## Point defects in crystals that contain oxygen: distance to the site's neighbours and change in volume per atom

The 8 point defects in crystals that contain oxygen in the following table were each treated with AM05 in VASP 6.6.1, and the table shows the calculated distance to the site's neighbours and change in volume per atom.

| crystal | crystal structure | defect | mean distance to neighbours (Å) | change in volume (%) |
|---|---|---|---|---|
| RuO2 | rutile | 25% Bi | 2.199 | 11.255 |
| ZnO | rock salt | 12.5% Y | 2.246 | 8.734 |
| TiSiO4 | Cmmm | 25% F | 2.070 | 5.197 |
| ZrO2 | P4_2/nmc | La-doped, cell of 24 atoms | 2.379 | 4.812 |
| AlBiO3 | R3c | In-doped, cell of 40 atoms | 2.113 | 4.145 |
| TiNbPb2O6 | Pmm2 | 8.33% N | 2.056 | 3.129 |
| CsAlO2 | Fd-3m | N-doped, cell of 32 atoms | 1.845 | 0.975 |
| SiSn6O8 | F-43m | 16.7% Ge | 1.881 | -2.150 |

La-doped ZrO2 has the largest distance to the site's neighbours in the table, at 2.379 Å, whereas the smallest distance to the site's neighbours belongs to N-doped CsAlO2, at 1.845 Å. The change in volume per atom and the distance to the site's neighbours broadly move together. A crystal with a larger change in volume per atom will usually have a larger distance to the site's neighbours, though not always. RuO2 with 25% Bi and La-doped ZrO2 go against this tendency. The change in volume per atom is larger for RuO2 with 25% Bi (11.255 %) than for La-doped ZrO2 (4.812 %), whereas the distance to the site's neighbours of RuO2 with 25% Bi, 2.199 Å, is smaller than that of La-doped ZrO2, 2.379 Å.